Here 11 crystals that contain titanium appear with their density of states near the Fermi level and maximum atomic spin moment, each computed with LDA using VASP.

```json
[
  {"crystal": "LaScTiAlO6", "structure": "R3", "DOS within 0.2 eV of the Fermi level (states/eV per atom)": 0.503, "max. spin moment of an atom (μB)": 0.713},
  {"crystal": "TiMnIn2O6", "structure": "P-6m2", "DOS within 0.2 eV of the Fermi level (states/eV per atom)": 0.343, "max. spin moment of an atom (μB)": 3.119},
  {"crystal": "HfTiFe2O6", "structure": "R3", "DOS within 0.2 eV of the Fermi level (states/eV per atom)": 0.610, "max. spin moment of an atom (μB)": 3.084},
  {"crystal": "TiVCrN3", "structure": "P3m1", "DOS within 0.2 eV of the Fermi level (states/eV per atom)": 0.691, "max. spin moment of an atom (μB)": 1.660},
  {"crystal": "ScTiO3", "structure": "R3c", "DOS within 0.2 eV of the Fermi level (states/eV per atom)": 0.675, "max. spin moment of an atom (μB)": 0.166},
  {"crystal": "TiClF", "structure": "P6_3/mmc", "DOS within 0.2 eV of the Fermi level (states/eV per atom)": 0.754, "max. spin moment of an atom (μB)": 0.621},
  {"crystal": "Ti4WCN4", "structure": "P3m1", "DOS within 0.2 eV of the Fermi level (states/eV per atom)": 0.728, "max. spin moment of an atom (μB)": 0.000},
  {"crystal": "TiIn2FeO6", "structure": "P-6m2", "DOS within 0.2 eV of the Fermi level (states/eV per atom)": 0.473, "max. spin moment of an atom (μB)": 2.069},
  {"crystal": "TiFeRhRe", "structure": "P4mm", "DOS within 0.2 eV of the Fermi level (states/eV per atom)": 0.952, "max. spin moment of an atom (μB)": 1.106},
  {"crystal": "HfTi2CrN4", "structure": "P2/m", "DOS within 0.2 eV of the Fermi level (states/eV per atom)": 0.432, "max. spin moment of an atom (μB)": 1.305},
  {"crystal": "TiMn2AuO4", "structure": "Pmmm", "DOS within 0.2 eV of the Fermi level (states/eV per atom)": 0.233, "max. spin moment of an atom (μB)": 4.195}
]
```

The maximum atomic spin moment and the density of states near the Fermi level largely move in opposite directions. Compare HfTiFe2O6 with HfTi2CrN4: HfTiFe2O6 has the larger maximum atomic spin moment (3.084 μB versus 1.305 μB) but the higher density of states near the Fermi level (0.610 states/eV per atom versus 0.432 states/eV per atom). The tendency fails again for TiVCrN3 against LaScTiAlO6. With 1.660 μB, TiVCrN3 has a larger maximum atomic spin moment than LaScTiAlO6 with 0.713 μB, while its density of states near the Fermi level, 0.691 states/eV per atom, is higher than the 0.503 states/eV per atom of LaScTiAlO6. TiMn2AuO4 has the largest maximum atomic spin moment in the table, 4.195 μB, and Ti4WCN4 the smallest, 0.000 μB.